Overview of volume per atom and lattice parameter c in crystals of space group P321 that contain fluorine

This table collects calculated volume per atom and lattice parameter c for 14 crystals of space group P321 that contain fluorine. The calculations used PBE+U and were carried out in VASP 6.6.1.

```
crystal      volume per atom (Å³)  c (Å)
CaCrInF6                    16.62   5.33
VMnTlF6                     15.23   4.97
InFeAgF6                    14.94   5.03
NaMnInF6                    14.41   4.98
Na6TiCr2F18                 14.40   5.17
NaNiSnF6                    13.61   4.74
NaCdCoF6                    13.56   4.82
LiMn6Ag2F18                 13.08   4.76
MnFe2Cu6F18                 12.71   4.84
LiInCoF6                    12.39   4.67
FeCoCuF6                    12.15   4.62
LiNi6Ag2F18                 11.84   4.58
LiVCoF6                     11.26   4.57
LiGaCoF6                    11.24   4.63
```

At 5.33 Å, the lattice parameter c of CaCrInF6 is the largest in the set. The lattice parameter c of LiVCoF6, 4.57 Å, is the smallest. Ranked by lattice parameter c, the crystals largely follow the same ranking in volume per atom, but the match is not exact. One exception is Na6TiCr2F18 compared with VMnTlF6. Its lattice parameter c of 5.17 Å exceeds the 4.97 Å of VMnTlF6, while its volume per atom of 14.40 Å³ is smaller than the 15.23 Å³ of VMnTlF6. MnFe2Cu6F18 and NaNiSnF6 also run against the tendency. The lattice parameter c of MnFe2Cu6F18 is larger, at 4.84 Å compared with 4.74 Å, but its volume per atom, 12.71 Å³, is smaller than that of NaNiSnF6 (13.61 Å³). Crystals that contain lithium, 5 in total, average 4.64 Å in lattice parameter c, compared with 4.94 Å for the remaining ones.